Poisson's ratio, minimum direct gap and shear modulus computed for crystals of space group R3c

Below are Poisson's ratio, minimum direct gap and shear modulus of 11 crystals of space group R3c. All values were calculated in VASP 6.6.1 with PBEsol.

```
crystal  Poisson's ratio  minimum direct gap (eV)  shear modulus (GPa)
ZnSiO3              0.26                      3.7               145.85
AlGaO3              0.27                      4.0               123.00
LuYO3               0.30                      4.5                71.33
ScInO3              0.33                      2.8                70.42
YGaO3               0.30                      3.9                68.68
MgPbO3              0.27                      1.0                68.23
LiBiO3              0.22                      0.9                66.57
CdTiO3              0.31                      2.5                64.76
Na3AsS3             0.27                      2.3                13.55
Au3AsS3             0.36                      1.5                11.45
AgNO3               0.35                      1.7                 9.76
```

LuYO3 has the largest minimum direct gap (4.5 eV), LiBiO3 the smallest minimum direct gap (0.9 eV). Where the shear modulus is higher, the minimum direct gap is mostly larger as well. MgPbO3 is an exception: its shear modulus is higher than that of Na3AsS3 (68.23 GPa against 13.55 GPa), yet its minimum direct gap is smaller (1.0 eV against 2.3 eV). Although YGaO3 and MgPbO3 have almost equal shear modulus (68.68 GPa, 68.23 GPa), the minimum direct gap is 3.9 eV for YGaO3 and 1.0 eV for MgPbO3.